### Calculated maximum shift of a host atom, outward shift of the neighbours and defect formation energy of tin vacancies in crystals that contain oxygen

Listed below are 16 tin vacancies in crystals that contain oxygen with their maximum shift of a host atom, outward shift of the neighbours and defect formation energy. These are calculated values, obtained with MACE-MPA-0+D3(BJ) in MACE.

```
crystal,crystal structure,defect,max. shift of a host atom (Å),mean outward shift of neighbours (Å),defect formation energy (eV)
Cd2SnO4,spinel,"Sn vacancy, cell of 27 atoms",0.202,0.198,9.68
SnPbO3,Cmcm,"Sn vacancy, cell of 29 atoms",1.436,0.270,7.38
BaSnO3,cubic perovskite,"Sn vacancy, cell of 39 atoms",0.093,0.071,9.82
GeSnO4,Pmn2_1,"Sn vacancy, cell of 23 atoms",0.213,0.051,11.31
SiGeSn2O8,Cmmm,"Sn vacancy, cell of 23 atoms",0.406,0.103,9.77
ZrGeSn2O8,I-4,"Sn vacancy (4-fold site), cell of 23 atoms",0.671,0.094,10.64
MgZnSn2O6,R3,"Sn vacancy (site 2 of 2), cell of 39 atoms",0.293,0.166,10.31
MgSn5O6,Cm,"Sn vacancy (site 5 of 5), cell of 35 atoms",0.510,0.294,2.34
Ba2ZrSnO6,Fm-3m,"Sn vacancy, cell of 39 atoms",0.089,0.049,10.86
GeSn3O8,P2/m,"Sn vacancy (site 1 of 2), cell of 47 atoms",0.138,0.022,11.41
Zn2Sn3O8,P6_3mc,"Sn vacancy, cell of 25 atoms",0.621,0.123,9.96
Zn2GeSnO6,R3,"Sn vacancy, cell of 39 atoms",0.481,0.102,8.95
RbKSn2O3,R-3m,"Sn vacancy, cell of 27 atoms",0.631,0.332,2.91
ZnSnO3,R32,"Sn vacancy, cell of 39 atoms",0.254,0.158,9.25
SnO2,P4_2/mnm,"Sn vacancy, cell of 23 atoms",0.108,0.063,6.51
CdSnO3,R32,"Sn vacancy, cell of 29 atoms",0.246,0.200,10.04
```

The outward shift of the neighbours is largest for the Sn vacancy in RbKSn2O3 and smallest for the Sn vacancy in GeSn3O8, at 0.332 Å and 0.022 Å. There is a general tendency for the defect formation energy to be lower where the outward shift of the neighbours is larger. For the Sn vacancy in CdSnO3 and the Sn vacancy in SnO2 the tendency is reversed. The outward shift of the neighbours is 0.200 Å for the Sn vacancy in CdSnO3 and 0.063 Å for the Sn vacancy in SnO2, while the defect formation energy is 10.04 eV and 6.51 eV, so that the defect formation energy of the Sn vacancy in CdSnO3 is higher despite its larger outward shift of the neighbours. Taking separately the 5 crystals that contain germanium, I find a mean outward shift of the neighbours of 0.074 Å, compared with 0.175 Å for the other crystals. The defects in question are neutral. In computing their energies, atoms are taken to be exchanged with the pure elements.